Calculated surface energy and mean nearest-neighbour distance of films that contain aluminium

In this experiment the surface energy and mean nearest-neighbour distance of 12 films that contain aluminium were computed with PET-OMat-S, and UPET 0.3.1 was used for all runs. The table collects the results.

```
crystal            crystal structure    film  surface energy (J/m²)  mean nearest-neighbour distance (Å)
Al12W(001)                      Im-3  11.3 Å                   1.19                                 2.71
Al3Ga2Sb5(010)                    Cm   6.6 Å                   0.52                                 2.69
V2Al5(100)                    P4/mbm  13.4 Å                   1.89                                 2.65
AlIn2SbAs2(010)                 Imm2   8.6 Å                   0.48                                 2.63
Ta6Al7(10-11)                   R-3m   4.4 Å                   1.97                                 2.62
TiAl6Mo(010)                    C2/m   3.8 Å                   1.73                                 2.60
Al3Cu(010)                      R-3m   7.0 Å                   1.00                                 2.57
Al3InCu2(110)                   Fmm2   6.5 Å                   0.86                                 2.56
TiNbAl2Ru4(10-10)               R-3m   3.8 Å                   2.64                                 2.47
Al5AsP4(11-20)                   R3m   3.9 Å                   0.67                                 2.32
AlGa2N3(010)                    Imm2  18.9 Å                   1.74                                 1.91
AlBN2(010)                        Cm   5.4 Å                   1.51                                 1.57
```

Of all crystals in the table, TiNbAl2Ru4(10-10) has the highest surface energy, at 2.64 J/m², and AlIn2SbAs2(010) the lowest, at 0.48 J/m². For this set of crystals, knowing the surface energy says little about the mean nearest-neighbour distance.